# Computed minimum direct gaps of crystals that contain gallium

The following 10 crystals that contain gallium were calculated with MS2 in GPAW. The table gives their minimum direct gaps. Before the present calculations, each structure was relaxed with PBE. Unlike the other columns, the mean atomic mass follows from the formula alone.

| crystal | structure | mean atomic mass (u) | minimum direct gap (eV) |
|---|---|---|---|
| Al2GaInO6 | R3 | 33.45 | 3.3 |
| Sc2GaInO6 | P-6m2 | 37.04 | 2.6 |
| NaGaSe2 | I4/mcm | 62.66 | 2.1 |
| GaN | wurtzite | 41.87 | 1.8 |
| GaInO3 | R-3 | 46.51 | 1.8 |
| AlGa2As2P | Imm2 | 57.87 | 1.6 |
| AlGa3As2P2 | Cm | 55.99 | 1.5 |
| AlGa5As5P | Pm | 65.10 | 1.0 |
| Ga4As3P | Cm | 66.83 | 0.9 |
| AlGa5SbAs5 | Pm | 72.66 | 0.3 |

- At 3.3 eV, the minimum direct gap of Al2GaInO6 is the largest in the set. The minimum direct gap of AlGa5SbAs5, 0.3 eV, is the smallest.
- Crystals with a larger minimum direct gap tend to have a lower mean atomic mass, though not without exception.
- One exception is NaGaSe2 compared with AlGa3As2P2. Its minimum direct gap of 2.1 eV exceeds the 1.5 eV of AlGa3As2P2, while its mean atomic mass of 62.66 u is higher than the 55.99 u of AlGa3As2P2.
- Of the crystals listed, 5 contain arsenic. Their mean minimum direct gap is 1.1 eV, while the others average 2.3 eV.